### Mean nearest-neighbour distance and surface energy of films with (10-10) faces

The following mean nearest-neighbour distance and surface energy values were obtained from the chgnet package calculations with CHGNet 0.3.0. The set comprised 17 films with (10-10) faces.

```
crystal	crystal structure	film	mean nearest-neighbour distance (Å)	surface energy (J/m²)
CrTe(10-10)	NiAs type	7.1 Å	2.786	0.175
MnPdTe2(10-10)	P-3m1	10.7 Å	2.777	0.131
Ti(10-10)	hcp	5.0 Å	2.702	0.597
CrSe(10-10)	NiAs type	9.8 Å	2.615	0.276
NiTe(10-10)	NiAs type	6.9 Å	2.586	0.334
FeTe(10-10)	NiAs type	14.3 Å	2.577	0.333
TiPdGe(10-10)	P-62m	13.2 Å	2.569	0.863
FeSb(10-10)	NiAs type	10.3 Å	2.544	0.552
NbReSi(10-10)	P-62m	5.9 Å	2.510	1.430
Ni(10-10)	hcp	4.3 Å	2.408	1.905
TiCoSi(10-10)	P-62m	20.6 Å	2.407	1.745
VP(10-10)	NiAs type	13.6 Å	2.361	0.748
NiPdSi(10-10)	P-62m	16.0 Å	2.334	1.010
Fe2Si(10-10)	P-3m1	10.2 Å	2.331	1.299
Co2PdSi6(10-10)	P-3m1	6.5 Å	2.301	1.109
ZrHfN2(10-10)	R-3m	4.6 Å	2.108	1.378
Mg2ZnO3(10-10)	P-3m1	5.2 Å	1.974	1.888
```

As a rule, where the surface energy was higher, the mean nearest-neighbour distance was smaller. Ni(10-10) and Co2PdSi6(10-10) went against this trend. Ni(10-10) had the higher surface energy of the two (1.905 J/m² against 1.109 J/m²), yet its mean nearest-neighbour distance was larger: 2.408 Å against 2.301 Å. The tendency likewise did not hold for NbReSi(10-10) and NiPdSi(10-10). The surface energy of NbReSi(10-10) was higher at 1.430 J/m², compared with 1.010 J/m² for NiPdSi(10-10), while its mean nearest-neighbour distance was larger, at 2.510 Å compared with 2.334 Å. Averaged over the 4 crystals that contain tellurium, the surface energy was 0.243 J/m². For the rest it was 1.138 J/m². The upper end of the surface energy range was 1.905 J/m², for Ni(10-10). The lower end was 0.131 J/m², for MnPdTe2(10-10).